### Volume per atom and band gap of crystals that contain lanthanum

The volume per atom and band gap shown here for 9 crystals that contain lanthanum were not measured but calculated, with HISS as implemented in the unnamed code.

```
crystal     structure  volume per atom (Å³)  band gap (eV)
La3Sb2S         P-3m1                31.549            0.0
La4SnPb3O4       I4mm                23.868            0.0
La4Sn3PbO4       I4mm                23.474            0.0
La2NiO4        I4/mmm                13.319            3.2
LaAgO2           R-3m                19.355            4.7
La2O3           P-3m1                16.282            5.9
La3YO6             Cm                15.575            6.1
LaY3O6             Cm                14.140            6.3
LaGaO3           R-3c                11.591            6.8
```

In most cases, a larger band gap was accompanied by a smaller volume per atom. A comparison of La2O3 and La2NiO4 gave a contrary result: La2O3 had a larger band gap (5.9 eV, against 3.2 eV for La2NiO4), but its volume per atom was larger (16.282 Å³, against 13.319 Å³).